**Calculated volume per atom and bulk modulus for crystals of three elements**

Using CP2K with revPBE+D3(BJ), we computed the volume per atom and bulk modulus of 11 crystals of three elements. The table gives the values.

\begin{tabular}{lrrr}
\hline
crystal & structure & volume per atom (Å³) & bulk modulus (GPa) \\
\hline
RbPbBr3 & cubic perovskite & 41.7 & 21 \\
TlPbBr3 & cubic perovskite & 40.2 & 23 \\
Cd4Te3Se & P-43m & 32.6 & 45 \\
Cd2TeSe & P-4m2 & 31.2 & 47 \\
In2SbP & R3m & 29.9 & 52 \\
AlIn2As3 & P3m1 & 26.1 & 62 \\
Zn2SeS & P-4m2 & 20.7 & 73 \\
ZnSnP2 & I-42d & 22.1 & 75 \\
Al3As2P & P3m1 & 21.3 & 82 \\
MgCdO2 & P4/mmm & 11.8 & 140 \\
B3SbP2 & Imm2 & 13.0 & 149 \\
\hline
\end{tabular}

As a tendency, a larger volume per atom went with a lower bulk modulus in this table. ZnSnP2 and Zn2SeS went against the tendency. The volume per atom was larger for ZnSnP2 (22.1 Å³) than for Zn2SeS (20.7 Å³), while the bulk modulus of ZnSnP2 (75 GPa) was higher than that of Zn2SeS (73 GPa). At the top of the range for volume per atom was RbPbBr3 with 41.7 Å³. At the bottom was MgCdO2 with 11.8 Å³.